The following table covers 13 crystals that contain nitrogen and gives their Debye temperature, Poisson's ratio and bulk modulus as calculated with PET-OMAD-S in UPET 0.3.1. The formula alone sets the mean atomic mass, so this column is not a calculated result.

| crystal | structure | mean atomic mass (u) | elastic Debye temperature (K) | Poisson's ratio | bulk modulus (GPa) |
|---|---|---|---|---|---|
| Y2AlInN4 | P3m1 | 47 | 329 | 0.388 | 124 |
| ZrInN2 | P4/mmm | 59 | 489 | 0.297 | 193 |
| ZrVN2 | R-3m | 43 | 665 | 0.292 | 270 |
| TiTaNbCN2 | Pm | 60 | 577 | 0.273 | 254 |
| ZrN | rock salt | 53 | 619 | 0.265 | 240 |
| WN | NiAs type | 99 | 561 | 0.256 | 377 |
| ZnH4SN2 | P2_1 | 16 | 392 | 0.250 | 29 |
| Hf6Al2CN | C2/m | 115 | 344 | 0.249 | 134 |
| Zr2Hf2CN3 | C2/m | 74 | 550 | 0.243 | 242 |
| TaNb3N4 | Pmm2 | 64 | 649 | 0.240 | 300 |
| Sc3AlGaN5 | Cm | 30 | 805 | 0.235 | 213 |
| SiGe3Sn2N8 | R-3m | 43 | 687 | 0.233 | 214 |
| Sr2CaBiN | P4/mmm | 88 | 295 | 0.171 | 47 |

Across the table, the Poisson's ratio and the Debye temperature vary without a clear connection. At 0.388, the Poisson's ratio of Y2AlInN4 is the highest in the set. Sr2CaBiN has the lowest, 0.171.